### Density of states near the Fermi level, mean nearest-neighbour distance and lattice parameter b of crystals of space group Pm that contain tin

Below are density of states near the Fermi level, mean nearest-neighbour distance and lattice parameter b for 9 crystals of space group Pm that contain tin. All numbers come from rev-vdW-DF2 calculations run in VASP.

\begin{tabular}{lrrr}
\hline
crystal & DOS within 0.2 eV of the Fermi level (states/eV per atom) & mean nearest-neighbour distance (Å) & b (Å) \\
\hline
CuSnO2 & 0.3 & 2.0422 & 3.4563 \\
TaSnSeS3 & 0.4 & 2.4973 & 3.5957 \\
CdSnSeS & 0.1 & 2.7348 & 4.1133 \\
ReSnTe2Se2 & 0.5 & 2.6209 & 3.4970 \\
HfSnTe2Se2 & 0.3 & 2.7523 & 3.8353 \\
VSnSe2S2 & 0.5 & 2.4489 & 3.5258 \\
TaSnSe2S2 & 0.4 & 2.5381 & 3.6155 \\
Nb3Ir3Si2GeSn & 0.7 & 2.5056 & 3.7899 \\
Cd2Sn2Se3S & 0.1 & 2.8138 & 4.1291 \\
\hline
\end{tabular}

A larger lattice parameter b tends to come with a larger mean nearest-neighbour distance in this set. Compare TaSnSeS3 with ReSnTe2Se2. The lattice parameter b of TaSnSeS3 is 3.5957 Å, that of ReSnTe2Se2 3.4970 Å, and yet the mean nearest-neighbour distance of TaSnSeS3 (2.4973 Å) is smaller than that of ReSnTe2Se2 (2.6209 Å). Between CuSnO2 (3.4563 Å) and Cd2Sn2Se3S (4.1291 Å) lies the whole spread of lattice parameter b in this table.